Listed here are 11 point defects in crystals that contain hafnium together with their distance to the site's neighbours and density of states near the Fermi level, each calculated with HSE06 in the unnamed plane-wave code.

| crystal | crystal structure | defect | mean distance to neighbours (Å) | DOS within 0.4 eV of the Fermi level (states/eV per atom) |
|---|---|---|---|---|
| HfN | rock salt | Mg-doped, cell of 54 atoms | 2.2328 | 0.22 |
| HfSi2 | Cmcm | Nb-doped, cell of 30 atoms | 2.7472 | 0.24 |
| Hf4BiAsP2 | P-6m2 | Y-doped, cell of 32 atoms | 2.6668 | 0.26 |
| HfNi2Si2 | I4/mmm | 25% Cu | 2.3021 | 0.30 |
| HfNb3Mo2N6 | P3m1 | 4.17% O | 2.2918 | 0.30 |
| Hf2Ge | I4/mcm | Ga-doped, cell of 24 atoms | 2.7965 | 0.34 |
| Hf5N4 | R-3m | Zr-doped, cell of 36 atoms | 2.2894 | 0.35 |
| Hf5Si3 | P6_3/mcm | Ga-doped, cell of 32 atoms | 2.9094 | 0.35 |
| Hf8CN4 | R-3m | S-doped, cell of 26 atoms | 2.4086 | 0.35 |
| Hf4Co7Ge6 | Im-3m | Ni-doped, cell of 34 atoms | 2.5007 | 0.36 |
| ZrHf2C2 | R-3m | B-doped, cell of 35 atoms | 2.3537 | 0.38 |

No clear relation between the density of states near the Fermi level and the distance to the site's neighbours is apparent in this table. The density of states near the Fermi level ranges from 0.22 states/eV per atom for Mg-doped HfN to 0.38 states/eV per atom for B-doped ZrHf2C2.